Here we compare distance to the site's neighbours, change in volume per atom and density of states near the Fermi level for 10 point defects in crystals that contain carbon. The values come from calculations with r2SCAN, run in the unnamed code.

```
crystal    crystal structure                      defect  mean distance to neighbours (Å)  change in volume (%)  DOS within 0.4 eV of the Fermi level (states/eV per atom)
ZrNb3C4                 R-3m  Hf-doped, cell of 32 atoms                             2.30                 -0.27                                                       0.32
ZrTaC2                  R-3m                       25% W                             2.22                 -1.08                                                       0.28
Nb2AlC              P6_3/mmc                      25% Sn                             3.06                  2.42                                                       0.40
TiVRuC                 P-3m1                    12.5% Ir                             2.79                  0.11                                                       0.67
Sc2C               CdI2 type  Ta-doped, cell of 27 atoms                             2.10                 -1.97                                                       0.76
Ti7TaC4                  R3m  Nb-doped, cell of 48 atoms                             2.15                  0.09                                                       0.54
In2CO                    R3m   N-doped, cell of 28 atoms                             2.19                 -0.38                                                       0.16
Hf2TiNbC4               C2/m   N-doped, cell of 32 atoms                             2.27                 -0.34                                                       0.23
HfTi2CN2                Imm2  Mo-doped, cell of 30 atoms                             2.23                  0.24                                                       0.33
NaIn2TlC2              P-6m2  Zn-doped, cell of 24 atoms                             3.61                 -0.63                                                       0.26
```

Compare the two ends. Ta-doped Sc2C shows the highest density of states near the Fermi level, 0.76 states/eV per atom. N-doped In2CO shows the lowest density of states near the Fermi level, 0.16 states/eV per atom. Change in volume per atom and density of states near the Fermi level do not follow each other in any clear way in this set.